MACE 0.3.16 calculations at the MACE-MPA-0 level gave the Young's modulus, Debye temperature and minimum optical phonon frequency of the 10 crystals that contain phosphorus listed here. Mean atomic mass comes from the formula, not from the calculations.

| crystal | Young's modulus (GPa) | elastic Debye temperature (K) | min. optical phonon at Γ (cm⁻¹) | mean atomic mass (u) |
|---|---|---|---|---|
| Al4PN3 (Cm) | 183.1 | 698 | 153.72 | 22.62 |
| Ni2GeP (P-6m2) | 116.5 | 354 | 121.81 | 55.25 |
| MgZn2P2 (P-3m1) | 79.2 | 347 | 94.49 | 43.40 |
| Li2CeP2 (P4/nmm) | 73.9 | 340 | 81.07 | 43.19 |
| GaRh5P (P4/mmm) | 215.7 | 387 | 80.70 | 87.89 |
| Al2In3P5 (R3m) | 90.9 | 348 | 44.16 | 55.33 |
| Ga5SbAs2P2 (R3m) | 84.6 | 304 | 39.14 | 68.22 |
| Cd2PI (R-3m) | 35.9 | 166 | 16.95 | 95.67 |
| AlAgAs2P2 (C2) | 42.2 | 227 | 14.99 | 57.77 |
| Sr3PN (Pm-3m) | 59.9 | 276 | -45.11 | 61.57 |

The highest minimum optical phonon frequency belongs to Al4PN3, the lowest to Sr3PN. Where the Debye temperature is higher, the minimum optical phonon frequency is mostly higher as well. GaRh5P runs against this: its Debye temperature is higher than that of MgZn2P2 (387 K against 347 K), but its minimum optical phonon frequency is lower (80.70 cm⁻¹ against 94.49 cm⁻¹). Imaginary frequencies are listed as negative values. Any such value means the structure is not stable as given.